## Calculated defect formation energy and maximum shift of a host atom of point defects in crystals that contain indium

For 7 point defects in crystals that contain indium we calculated the defect formation energy and maximum shift of a host atom with PET-MAD-S 1.6 in UPET. The values are set out in the following table.

| crystal | crystal structure | defect | defect formation energy (eV) | max. shift of a host atom (Å) |
|---|---|---|---|---|
| InB4Sb4P | I-4 | In interstitial, cell of 31 atoms | 4.70 | 1.06 |
| Sc6InN7 | C2/m | N vacancy (site 4 of 4), cell of 41 atoms | 4.50 | 0.10 |
| InAs | wurtzite | In interstitial, −3% biaxial strain in the (0001) plane, cell of 37 atoms | 1.72 | 0.18 |
| GaInBAs3 | P3m1 | Ga interstitial, cell of 25 atoms | 1.48 | 3.11 |
| GaInN2 | P3m1 | N vacancy (next to 1 Ga and 3 In), cell of 35 atoms | 0.91 | 0.20 |
| GaInS3 | R32 | Li interstitial, cell of 31 atoms | −1.75 | 0.33 |
| AlInSbN | R3m | F interstitial, cell of 29 atoms | −3.18 | 0.24 |

For this set of crystals, knowing the defect formation energy gives little guide to the maximum shift of a host atom. Averaged over the 3 crystals that contain nitrogen, the maximum shift of a host atom is 0.18 Å. For the others the mean is 1.17 Å. The largest maximum shift of a host atom belongs to the Ga interstitial in GaInBAs3 (3.11 Å) and the smallest to the N vacancy in Sc6InN7 (0.10 Å).

All defects are taken as neutral. Energies refer to exchange of atoms with the pure elements.